Calculated band gap, ionisation energy and electron affinity of films with (100) faces

Calculations with LDA in GPAW provide the band gap, ionisation energy and electron affinity of the 8 films with (100) faces gathered in the table below.

| crystal | crystal structure | film | band gap (eV) | ionisation energy (eV) | electron affinity (eV) |
|---|---|---|---|---|---|
| ZrO2(100) | Pca2_1 | 5.2 Å | 3.674 | 7.67 | 4.00 |
| B3SbAs2(100) | Imm2 | 3.5 Å | 0.962 | 5.39 | 4.43 |
| HfO2(100) | P4_2/nmc | 8.8 Å | 3.256 | 5.37 | 2.11 |
| Ga2S3(100) | Imm2 | 7.3 Å | 2.205 | 6.53 | 4.32 |
| GaAlP2(100) | Pmn2_1 | 5.8 Å | 1.074 | 5.88 | 4.80 |
| GaInSb2(100) | Pmn2_1 | 6.6 Å | 0.485 | 5.10 | 4.62 |
| B3PN2(100) | Imm2 | 5.5 Å | 1.517 | 6.07 | 4.55 |
| NaAg2SbS4(100) | I-42m | 6.1 Å | 1.285 | 5.40 | 4.11 |

- The electron affinity and the band gap tend to run in opposite directions: where the electron affinity is larger, the band gap is mostly smaller.
- A departure from this tendency is seen for ZrO2(100) and HfO2(100). Of the two, ZrO2(100) has the larger electron affinity, 4.00 eV compared with 2.11 eV, whereas its band gap, 3.674 eV, is larger than the 3.256 eV of HfO2(100).
- A mean band gap of 0.911 eV is found for the 3 crystals that contain antimony, and of 2.345 eV for the rest.